# Results for the shear modulus, Poisson's ratio and volume per atom of crystals that contain platinum

The table lists the shear modulus, Poisson's ratio and volume per atom of 11 crystals that contain platinum, calculated with MEAM in LAMMPS.

\begin{tabular}{lrrr}
\hline
crystal & shear modulus (GPa) & Poisson's ratio & volume per atom (Å³) \\
\hline
Ni5Pt (C2/m) & 83.85 & 0.3166 & 11.74 \\
CoPt (C2/m) & 70.17 & 0.3608 & 13.49 \\
NiPt7 (P2/m) & 68.44 & 0.3855 & 14.59 \\
CoPt (WC type) & 73.36 & 0.3632 & 13.63 \\
AlPt (P2\_13) & 73.97 & 0.3488 & 14.50 \\
AlPt (R-3m) & 46.58 & 0.3981 & 14.74 \\
CoPt (Pmma) & 75.75 & 0.3485 & 13.52 \\
Co7Pt (Fm-3m) & 86.17 & 0.3227 & 12.09 \\
Cu6Pt (C2/m) & 47.77 & 0.3590 & 12.36 \\
V8Pt (I4/mmm) & 60.45 & 0.3383 & 14.01 \\
CoPt7 (Fm-3m) & 69.89 & 0.3804 & 14.71 \\
\hline
\end{tabular}

In general, a larger volume per atom went together with a higher Poisson's ratio, although not in every case. One deviation concerned V8Pt and CoPt (C2/m). Although V8Pt had the larger volume per atom, with 14.01 Å³ against 13.49 Å³, its Poisson's ratio (0.3383) was lower than that of CoPt (C2/m) (0.3608). The Poisson's ratio ranged from 0.3166 for Ni5Pt to 0.3981 for AlPt (R-3m).